Crystals that contain aluminium: calculated volume per atom and density

The table gives the volume per atom and density calculated for 8 crystals that contain aluminium. The calculations were performed with GPAW 26.7.0 at the PBEsol level. The mean atomic mass was obtained from the formula and not from the calculations.

<table>
<tr><th>crystal</th><th>structure</th><th>volume per atom (Å³)</th><th>mean atomic mass (u)</th><th>density (g/cm³)</th></tr>
<tr><td>AlCu6Sn</td><td>P-6m2</td><td>13.006</td><td>66</td><td>8.4</td></tr>
<tr><td>AlIn2Cu3O6</td><td>C2/m</td><td>12.379</td><td>45</td><td>6.1</td></tr>
<tr><td>Na2AlGaTe4</td><td>Pc</td><td>33.004</td><td>82</td><td>4.1</td></tr>
<tr><td>MgHfAl2O6</td><td>P4/mmm</td><td>9.551</td><td>35</td><td>6.1</td></tr>
<tr><td>TaAl10Cu</td><td>R-3</td><td>15.771</td><td>43</td><td>4.5</td></tr>
<tr><td>Nb4AlC3</td><td>P6_3/mmc</td><td>12.675</td><td>54</td><td>7.1</td></tr>
<tr><td>Al2GaInSb4</td><td>Amm2</td><td>30.181</td><td>91</td><td>5.0</td></tr>
<tr><td>AlB3Sb3As</td><td>R3m</td><td>19.233</td><td>62</td><td>5.4</td></tr>
</table>

On the whole, crystals with a higher mean atomic mass are found to have a larger volume per atom. This tendency does not hold for Nb4AlC3 and TaAl10Cu. Although Nb4AlC3 has the higher mean atomic mass of the two (54 u against 43 u), its volume per atom, 12.675 Å³, is smaller than that of TaAl10Cu, 15.771 Å³. Of all entries, Na2AlGaTe4 shows the largest volume per atom (33.004 Å³) and MgHfAl2O6 the smallest (9.551 Å³).